Density, longitudinal speed of sound, mean nearest-neighbour distance and shear modulus for a set of crystals of three elements

For 16 crystals of three elements, the density, longitudinal speed of sound, mean nearest-neighbour distance and shear modulus were calculated with MEAM, using LAMMPS. The values are collected below.

```
crystal            density (g/cm³)  longitudinal speed of sound (km/s)  mean nearest-neighbour distance (Å)  shear modulus (GPa)
TiAl4Ni (Amm2)                3.95                               6.959                               2.6960                48.53
CrFeNi2 (P4mm)                8.15                               5.595                               2.4994                58.78
Mn2CoNi (Pmmm)                8.18                               5.584                               2.5264                61.76
MnFeNi2 (P4mm)                8.19                               5.475                               2.5036                59.62
MnFe4Co3 (Cmm2)               8.20                               5.872                               2.4455                68.48
Mn2Fe3Co3 (Pmma)              8.20                               5.618                               2.4372                59.79
Fe4CoNi3 (P4mm)               8.31                               5.593                               2.4851                58.98
MnFe2Ni5 (Cmmm)               8.37                               5.697                               2.5001                70.01
MnFe2Ni5 (C222)               8.37                               5.701                               2.4999                73.13
MnCo2Ni (Pmm2)                8.54                               5.788                               2.4794                73.46
MnFe2Ni9 (P4/mmm)             8.55                               5.894                               2.5078                85.92
Fe2CoNi5 (Pmmm)               8.57                               6.048                               2.5056                91.93
FeCo2Ni (P3m1)                8.60                               5.975                               2.4943                80.85
FeCo2Ni2 (C2/m)               8.62                               5.998                               2.4912                80.11
MnCo2Ni5 (Cmmm)               8.70                               5.872                               2.4863                82.85
FeCo7Ni8 (Fmmm)               8.79                               6.120                               2.4893                93.02
```

Crystals with a higher shear modulus mostly have a higher density as well, though not in every case. One case against the tendency: Mn2CoNi has a shear modulus of 61.76 GPa and Fe4CoNi3 one of 58.98 GPa, but the density of Mn2CoNi (8.18 g/cm³) is lower than that of Fe4CoNi3 (8.31 g/cm³). The shear modulus ranges from 48.53 GPa for TiAl4Ni up to 93.02 GPa for FeCo7Ni8.